Calculations with PBE in VASP supplied the ionisation energy, electron affinity and band gap for the 11 films that contain magnesium listed here. Before these calculations, the structures were relaxed with a different method, PBEsol.

```
crystal	crystal structure	film	ionisation energy (eV)	electron affinity (eV)	band gap (eV)
MgV2O6(110)	C2/m	9.8 Å	7.4	4.926	2.486
Mg2As2O7(110)	C2/m	15.3 Å	7.6	4.141	3.450
Mg3P2(10-11)	P-3m1	12.5 Å	5.5	4.128	1.400
MgZn3O4(11-20)	R3m	6.4 Å	5.7	3.992	1.701
MgZnCdTe3(10-10)	P6_3mc	11.6 Å	5.3	3.679	1.610
MgZnO2(11-20)	P3m1	9.8 Å	5.7	3.580	2.110
Mg2Zn2TeSe3(11-20)	–	8 Å, Te at the surface	5.8	3.542	2.223
Mg2Zn2CdS5(11-20)	R3m	3.9 Å	6.1	3.503	2.609
MgGeN2(010)	Pna2_1	6.6 Å	5.4	3.362	2.041
MgTi2O5(001)	Cmcm	5.0 Å	6.0	3.177	2.783
Mg3H2Br2Cl2(100)	–	7 Å, Br at the surface	7.2	3.020	4.228
```

The band gap ranges from 1.400 eV for Mg3P2(10-11) to 4.228 eV for Mg3H2Br2Cl2(100). As a rule, though not without exceptions, the ionisation energy rises with the band gap. One departure from the rule concerns MgTi2O5(001) and MgV2O6(110). Although MgTi2O5(001) has the larger band gap (2.783 eV, compared with 2.486 eV), its ionisation energy of 6.0 eV is lower than the 7.4 eV of MgV2O6(110).